# Calculated minimum direct gaps for crystals that contain arsenic

This page collects calculated minimum direct gaps for 7 crystals that contain arsenic. The calculations used BLYP in Quantum ESPRESSO. The crystal structures were relaxed beforehand with PBEsol. The mean atomic mass is not a calculated result. It follows from the formula.

\begin{tabular}{lrrr}
\hline
crystal & structure & minimum direct gap (eV) & mean atomic mass (u) \\
\hline
Ag3AsO3 & R3c & 2.282 & 63.79 \\
GaAlAs2 & P3m1 & 0.805 & 61.64 \\
Al4SbAs3 & Cm & 1.103 & 56.81 \\
NbAsO5 & P4/nmm & 3.446 & 35.40 \\
Al4AsP3 & R3m & 2.394 & 34.47 \\
NaAsF6 & R-3 & 5.342 & 26.49 \\
BAsO4 & I-4 & 5.030 & 24.95 \\
\hline
\end{tabular}

Of all entries, NaAsF6 has the largest minimum direct gap, 5.342 eV. GaAlAs2 has the smallest one, 0.805 eV. In this table, the mean atomic mass tends to drop as the minimum direct gap rises.

Ag3AsO3 breaks the pattern when set beside GaAlAs2. Its minimum direct gap is larger (2.282 eV against 0.805 eV). Its mean atomic mass, however, is higher (63.79 u against 61.64 u). The 3 crystals that contain aluminium have a mean minimum direct gap of 1.434 eV. The others average 4.025 eV.